Calculated volume per atom and product of resistivity and mean free path for crystals that contain rhodium

The volume per atom and product of resistivity and mean free path given below for 10 crystals that contain rhodium come from calculations with PBE in VASP.

```
crystal,structure,volume per atom (Å³),resistivity × mean free path (×10⁻¹⁶ Ω m²)
RhTe2,CdI2 type,24.84,13.18
AgRh,P4/nmm,15.88,9.79
MnRh2Sn,Heusler,15.58,13.82
YRh3B,Pm-3m,14.82,11.97
AlAgRhRu,F-43m,14.77,8.69
Rh3Ru,Imm2,13.99,4.75
Al2NiRh,P3m1,13.94,9.70
RhRu4,I4/mmm,13.86,4.72
Al2RhIr,Heusler,13.63,16.86
Co2RhW,P4/mmm,12.60,13.92
```

The largest product of resistivity and mean free path in the table belongs to Al2RhIr, at 16.86 ×10⁻¹⁶ Ω m², while RhRu4 has the smallest, at 4.72 ×10⁻¹⁶ Ω m². The volume per atom does not follow the product of resistivity and mean free path in any evident way here. Calculations with PBE usually give slightly larger volumes than measured and therefore slightly lower densities.